## Computed ionisation energy, electron affinity and band gap of sheets that contain cadmium

The following 8 sheets that contain cadmium were calculated with PBE in VASP. The table gives their ionisation energy, electron affinity and band gap. Geometries come from a prior relaxation with PBEsol.

| crystal | ionisation energy (eV) | electron affinity (eV) | band gap (eV) |
|---|---|---|---|
| CdSnSb2S6 | 5.629 | 4.8 | 0.8 |
| In2Cd2O5 | 7.704 | 6.7 | 1.0 |
| CdSnAs2S6 | 5.692 | 4.6 | 1.1 |
| CdGeBr6 | 6.904 | 5.3 | 1.6 |
| CdSnP2S6 | 5.586 | 3.7 | 1.9 |
| CdGeBr4Cl2 | 7.054 | 5.2 | 1.9 |
| CdGeBr2Cl4 | 7.320 | 5.1 | 2.3 |
| CdGeCl6 | 7.673 | 4.9 | 2.7 |

- In general, a larger electron affinity goes with a higher ionisation energy in this table.
- The tendency does not hold for CdGeBr6 and CdGeCl6. Although CdGeBr6 has a larger electron affinity (5.3 eV against 4.9 eV), its ionisation energy is lower (6.904 eV against 7.673 eV).
- At 7.704 eV, the ionisation energy of In2Cd2O5 is the highest in the set. The ionisation energy of CdSnP2S6, 5.586 eV, is the lowest.
- A mean ionisation energy of 5.636 eV is found for the 3 crystals that contain sulfur. The other crystals average 7.331 eV.